### Band gaps for crystals that contain oxygen

For 13 crystals that contain oxygen we ran PBE+D3(BJ) calculations in VASP 6.6.1. The table shows the resulting band gaps. Structure relaxation was done beforehand, using PBE. The mean atomic mass in the table is not a calculated result. It follows directly from the formula.

```
crystal,band gap (eV),mean atomic mass (u)
Al4AsPO3 (P-6m2),0.0,29.09
RbPH2O4 (P2_1/m),5.0,22.81
GaInCuO4 (R3m),0.0,44.58
SiO2 (P4_12_12),5.5,20.03
SnTeO5 (Pnma),0.0,46.62
LiInO2 (I4_1/amd),1.8,38.44
GeSnO4 (P-42_1m),0.7,42.56
Bi2TeO2 (I4/mmm),0.0,115.51
KAsO3 (Fd-3m),0.0,32.40
AgBiO2 (R-3m),0.9,87.21
Cu7AgO4 (C2/m),0.4,51.39
Mg4CuO5 (I4/m),0.0,24.08
Ba2HgB2O6 (R-3m),1.5,53.90
```

We do not see any clear link between band gap and mean atomic mass for these crystals.